We calculated the density, density of states near the Fermi level and volume per atom of 13 crystals of space group Cmmm. The method was PBEsol, and the runs were done in GPAW. The mean atomic mass is not a calculated result. It follows directly from the formula.

| crystal | density (g/cm³) | mean atomic mass (u) | DOS within 0.2 eV of the Fermi level (states/eV per atom) | volume per atom (Å³) |
|---|---|---|---|---|
| Ta2VW3 | 16.88 | 160.7 | 0.757 | 15.81 |
| Fe2CoIr | 12.58 | 90.7 | 0.865 | 11.98 |
| Ni3PtGe4 | 10.29 | 82.7 | 0.493 | 13.35 |
| Co2NiPd | 10.06 | 70.7 | 1.128 | 11.68 |
| FeNi2Sn3 | 8.78 | 88.2 | 0.614 | 16.69 |
| TaRuO4 | 8.65 | 57.7 | 0.654 | 11.07 |
| Zr3TaC4 | 8.57 | 62.8 | 0.222 | 12.18 |
| Zr3VC4 | 6.61 | 46.6 | 0.354 | 11.69 |
| TaSbSe4 | 6.51 | 103.1 | 0.273 | 26.28 |
| ZnAl | 4.82 | 46.2 | 0.368 | 15.90 |
| YNiSi3 | 4.82 | 46.4 | 0.275 | 15.99 |
| YMg2B6 | 3.61 | 22.5 | 0.190 | 10.33 |
| Mg2TiB6 | 3.30 | 17.9 | 0.217 | 9.02 |

Put the density next to the density of states near the Fermi level. Where the density is higher, the density of states near the Fermi level is mostly higher as well. Zr3TaC4 and ZnAl break the pattern. The density of Zr3TaC4 is higher: 8.57 g/cm³ against 4.82 g/cm³. But its density of states near the Fermi level is lower: 0.222 states/eV per atom against 0.368 states/eV per atom. TaRuO4 and Zr3TaC4 almost match in density: 8.65 g/cm³ against 8.57 g/cm³. In density of states near the Fermi level they differ clearly: 0.654 states/eV per atom against 0.222 states/eV per atom.